# Minimum direct gap, density and volume per atom for a set of crystals of space group Pm

The table lists the minimum direct gap, density and volume per atom of 10 crystals of space group Pm, calculated with PBEsol in CP2K. Unlike the other columns, the mean atomic mass comes from the formula alone and was not calculated.

| crystal | minimum direct gap (eV) | density (g/cm³) | mean atomic mass (u) | volume per atom (Å³) |
|---|---|---|---|---|
| Hg2Pb6Se5S3 | 0.622 | 7.95 | 133.5 | 27.88 |
| Cd2Pb6Se5S3 | 0.323 | 7.63 | 122.4 | 26.66 |
| Zn2Pb6Se5S3 | 0.397 | 7.08 | 116.6 | 27.34 |
| TaVO5 | 1.349 | 5.96 | 44.6 | 12.42 |
| ZnSnO2 | 1.019 | 5.68 | 54.0 | 15.80 |
| Ge2SiN4 | 2.690 | 4.54 | 32.8 | 11.98 |
| Zn4SeS3 | 1.639 | 4.49 | 54.6 | 20.19 |
| BaSr7Zn4S12 | 2.271 | 4.08 | 58.2 | 23.67 |
| Si2Sn | 0.186 | 3.86 | 58.3 | 25.10 |
| SiC2N4 | 2.255 | 3.41 | 15.4 | 7.51 |

Crystals with a larger minimum direct gap tend to have a lower mean atomic mass, though not without exception. Not every pair follows the tendency. Hg2Pb6Se5S3 has the larger minimum direct gap (0.622 eV, compared with 0.186 eV for Si2Sn), yet its mean atomic mass is higher (133.5 u, compared with 58.3 u). Likewise, the tendency does not hold for BaSr7Zn4S12 and TaVO5. BaSr7Zn4S12 has the larger minimum direct gap of the two (2.271 eV, while TaVO5 has 1.349 eV), and yet its mean atomic mass (58.2 u) is higher than that of TaVO5 (44.6 u). No crystal in the table has a minimum direct gap above that of Ge2SiN4, which is 2.690 eV, and none has one below that of Si2Sn, which is 0.186 eV.